We calculated the effective hole mass and minimum direct gap of 10 crystals that contain antimony. The method was GLLB-SC, and the program was GPAW. The results are in the table. The crystal structures had been relaxed with PBE before these calculations. We did not calculate the mean atomic mass. We read it off the chemical formula.

```
crystal     structure  hole mass (mₑ)  mean atomic mass (u)  minimum direct gap (eV)
Al3Ga2Sb5          Cm            0.14                 82.92                      1.2
Al2InSb3         P3m1            0.14                 89.01                      1.1
GeSnSb4Te8         P1            0.14                121.37                      0.4
GeSnSb4Se8         P1            0.20                 93.58                      0.3
Sb4Te5Se           Cm            0.24                120.40                      0.6
AlSb         wurtzite            0.25                 74.37                      1.8
Al2SbP            R3m            0.26                 51.67                      1.2
Al3SbAs2         P3m1            0.26                 58.76                      1.4
Li3Sb           Fm-3m            0.32                 35.65                      3.3
BiSbSe3            Cc            0.73                113.53                      1.8
```

The minimum direct gap ranged from 0.3 eV for GeSnSb4Se8 to 3.3 eV for Li3Sb. A larger effective hole mass generally went with a larger minimum direct gap. This was a tendency, not a strict rule. An exception appeared with Sb4Te5Se. Its effective hole mass of 0.24 mₑ exceeded the 0.14 mₑ of Al3Ga2Sb5. Its minimum direct gap of 0.6 eV was nonetheless smaller than that of Al3Ga2Sb5, which was 1.2 eV.